# Computed density and volume per atom in a set of crystals of space group Pa-3

The table below lists density and volume per atom for 17 crystals of space group Pa-3, calculated with PET-OMAD-S in UPET 0.3.1. Unlike the other columns, the mean atomic mass was not calculated but derived from the formula.

| crystal | density (g/cm³) | volume per atom (Å³) | mean atomic mass (u) |
|---|---|---|---|
| MgF2 | 3.41 | 10.1 | 21 |
| RuO2 | 7.90 | 9.3 | 44 |
| ZrS2 | 4.18 | 20.6 | 52 |
| PdS2 | 5.63 | 16.8 | 57 |
| CdS2 | 4.73 | 20.7 | 59 |
| SiSe2 | 5.38 | 19.1 | 62 |
| NiSe2 | 7.26 | 16.5 | 72 |
| PtN2 | 13.43 | 9.2 | 74 |
| PdAs2 | 7.91 | 17.9 | 85 |
| PtS2 | 8.78 | 16.3 | 86 |
| PdSe2 | 7.54 | 19.4 | 88 |
| IrSe2 | 10.75 | 18.0 | 117 |
| PtSe2 | 10.14 | 19.3 | 118 |
| HgSe2 | 7.94 | 25.0 | 120 |
| PdTe2 | 8.40 | 23.8 | 121 |
| SnTe2 | 5.94 | 34.8 | 125 |
| PtBi2 | 13.43 | 25.3 | 204 |

The volume per atom ranges from 9.2 Å³ for PtN2 to 34.8 Å³ for SnTe2. As a tendency, the crystals whose mean atomic mass is higher also show a larger volume per atom. An exception is found in PtS2 and ZrS2: the mean atomic mass of PtS2 is higher (86 u against 52 u), but its volume per atom of 16.3 Å³ is smaller than the 20.6 Å³ of ZrS2.